## Calculated minimum direct gaps of crystals that contain lithium

For 15 crystals that contain lithium, the minimum direct gaps were determined by calculation. The method was vdW-DF-C09 and the code was SIESTA 5.4.2. The geometries used here were obtained from earlier relaxations with PBEsol. The mean atomic mass listed in the table is obtained from the composition alone and not from the calculations.

| crystal | minimum direct gap (eV) | mean atomic mass (u) |
|---|---|---|
| Li3InH8N4 (I-4) | 1.28 | 12 |
| Li6SbAs (R-3m) | 1.57 | 30 |
| Li3TlH8N4 (I-4) | 1.72 | 18 |
| SrLi2Nb2O7 (I4/mmm) | 1.93 | 33 |
| Li3AgH8N4 (I-4) | 2.16 | 12 |
| KLi3H8N4 (I-4) | 2.37 | 8 |
| RbLiSe (P4/nmm) | 2.55 | 57 |
| NaLiNb2O6 (R3) | 3.08 | 31 |
| LiHC2O2 (P-1) | 3.25 | 11 |
| LiIO3 (P6_3) | 3.32 | 36 |
| Li4TaAlO6 (Amm2) | 3.60 | 28 |
| LiTaO3 (R3c) | 3.74 | 47 |
| Li2H6SeSO10 (P1) | 4.01 | 15 |
| Li2S (Pnma) | 4.06 | 15 |
| Li3Al2GaO6 (C2/m) | 5.41 | 20 |

The largest minimum direct gap in the table belongs to Li3Al2GaO6 (5.41 eV), and the smallest to Li3InH8N4 (1.28 eV). The minimum direct gap and the mean atomic mass do not appear to be related in any systematic way here. The 4 crystals that contain nitrogen have a mean minimum direct gap of 1.88 eV, compared with 3.32 eV for the remainder.